For 18 crystals of space group Pm-3m, the table gives the mean nearest-neighbour distance, elastic constant C44, density and Young's modulus that PET-OMat-S calculations in UPET yield.

```
crystal    mean nearest-neighbour distance (Å)  C44 (GPa)  density (g/cm³)  Young's modulus (GPa)
K3SF                                     2.759         10             2.11                  36.16
Ca3SiN                                   2.602         39             2.43                  96.01
CdSn3S4                                  2.886         17             5.16                  69.96
NiRu3Si8                                 2.398         66             5.48                 137.54
Sc3PbB                                   2.536         61             5.70                 160.86
Ti3GaN4                                  2.136        115             5.73                 326.92
V4C3N                                    2.076        178             5.89                 478.20
ZnIn3Se3S                                2.869         22             5.97                  56.86
Ti3InN4                                  2.191        115             6.21                 310.58
CdCu3O4                                  2.211         27             7.05                  66.34
In4C3N                                   2.393         77             7.71                 190.00
GaCo3N                                   2.030         69             8.21                 219.40
ScRu3C                                   2.208        128             8.82                 360.49
Bi                                       3.279         10             9.84                  47.68
TiTa3B4                                  2.289         91            10.97                 319.03
Hf3NbC4                                  2.303        162            11.49                 433.57
MgIr3N                                   2.222         72            14.78                 212.52
HgIr3N                                   2.256         42            18.16                 121.16
```

As a rule, the Young's modulus is higher where the elastic constant C44 is higher. In4C3N runs against this tendency: its elastic constant C44 is higher than that of GaCo3N (77 GPa against 69 GPa), yet its Young's modulus is lower (190.00 GPa against 219.40 GPa). If we average over the 4 crystals that contain carbon, we obtain a Young's modulus of 365.56 GPa. The remaining crystals give 155.79 GPa. Of all entries, V4C3N has the highest Young's modulus, at 478.20 GPa, and K3SF the lowest Young's modulus, at 36.16 GPa.